## Point defects in crystals that contain cadmium and their calculated change in volume per atom, substitution energy and distance to the site's neighbours

For 14 point defects in crystals that contain cadmium, the change in volume per atom, substitution energy and distance to the site's neighbours given below were obtained from r2SCAN calculations performed in VASP.

```
crystal,crystal structure,defect,change in volume (%),substitution energy (eV),mean distance to neighbours (Å)
ZnCdSe2,P3m1,"Bi-doped, cell of 32 atoms",1.626,2.89,2.748
Al2CdS4,I-4,"Zn-doped, cell of 35 atoms",0.379,2.86,2.324
CdSe,zinc blende,"Au-doped, cell of 32 atoms",-0.764,2.47,2.588
Cd2SeS,P3m1,"As-doped, cell of 36 atoms",-0.086,2.21,2.594
Cd5Te4S,R3m,"Bi-doped, cell of 30 atoms",0.443,2.09,2.844
CdTe,zinc blende,"Ge-doped, cell of 32 atoms",0.636,1.80,2.898
MgCd2Hg2Te5,I-4m2,"Bi-doped, cell of 30 atoms",0.467,1.42,2.831
ZnCd2HgTe4,P3m1,"Bi-doped, cell of 32 atoms",0.215,1.38,2.785
CdP2,Pna2_1,"Au-doped, cell of 24 atoms",-1.720,1.00,2.476
Cr2CdO4,spinel,"In-doped, cell of 28 atoms",0.588,0.63,2.115
Cd4Hg2Se5S,P3m1,"Te-doped, cell of 36 atoms",1.074,0.42,2.799
CdAs2,I4_122,"In-doped, cell of 24 atoms",1.231,0.36,2.780
CdSnSe2,P4/mmm,"Al-doped, cell of 32 atoms",-0.397,0.35,2.687
Cr2CdSe4,spinel,"Ti-doped, cell of 28 atoms",0.881,-1.02,2.607
```

Among the entries, the highest substitution energy belongs to Bi-doped ZnCdSe2, at 2.89 eV, and the lowest to Ti-doped Cr2CdSe4, at -1.02 eV. The table reveals no consistent connection between substitution energy and change in volume per atom. Only neutral defects are treated, and their energies are referenced to the pure elements, with which atoms are exchanged.